We calculated the maximum zone-centre phonon frequency without LO shift, minimum direct gap and electronic permittivity of 6 crystals of two elements with LDA, using VASP 6.6.1, and collect the values below. The mean atomic mass column is computed from the chemical formula alone.

| crystal | max. phonon at Γ, no LO shift (cm⁻¹) | mean atomic mass (u) | minimum direct gap (eV) | electronic relative permittivity |
|---|---|---|---|---|
| ZnSe (wurtzite) | 221.6 | 72 | 1.3 | 7.3 |
| TiO2 (rutile) | 816.0 | 27 | 1.8 | 8.0 |
| NaI (CsCl type) | 64.3 | 75 | 2.4 | 4.0 |
| Ta2O5 (Cmmm) | 874.7 | 63 | 2.7 | 5.5 |
| SiO2 (P3_121) | 1144.7 | 20 | 6.0 | 2.5 |
| MgF2 (Pa-3) | 483.2 | 21 | 7.1 | 2.1 |

Crystals with a larger minimum direct gap mostly have a lower electronic permittivity. Compare TiO2 and ZnSe: the minimum direct gap is 1.8 eV for TiO2 and 1.3 eV for ZnSe, while the electronic permittivity is 8.0 and 7.3. Against the tendency, the electronic permittivity of TiO2 is higher. The electronic permittivity spans from 2.1 for MgF2 to 8.0 for TiO2.